Lattice parameters a for crystals of the NiAs type

Set: 11 crystals of the NiAs type. Quantities: lattice parameters a. Source: LDA calculations in GPAW. The column of mean atomic mass needs no calculation. The formula fixes it.

```
crystal  mean atomic mass (u)  a (Å)
NiAs                    66.81   3.57
MoC                     53.98   2.87
CoSb                    90.35   3.78
ScTe                    86.28   3.99
SiGe                    50.36   3.73
RhB                     56.86   3.34
PdSb                   114.09   4.05
LaH                     69.96   3.42
MoP                     63.46   3.18
FeSb                    88.80   3.89
TiS                     39.96   3.19
```

Top of the range in lattice parameter a: PdSb, 4.05 Å. Bottom: MoC, 2.87 Å. In most cases, where the mean atomic mass is higher, the lattice parameter a is larger. MoP goes against this. Its mean atomic mass is higher than that of SiGe (63.46 u against 50.36 u). Yet its lattice parameter a is smaller (3.18 Å against 3.73 Å). Among the 3 crystals that contain antimony, the mean lattice parameter a is 3.91 Å. Among the others it is 3.41 Å.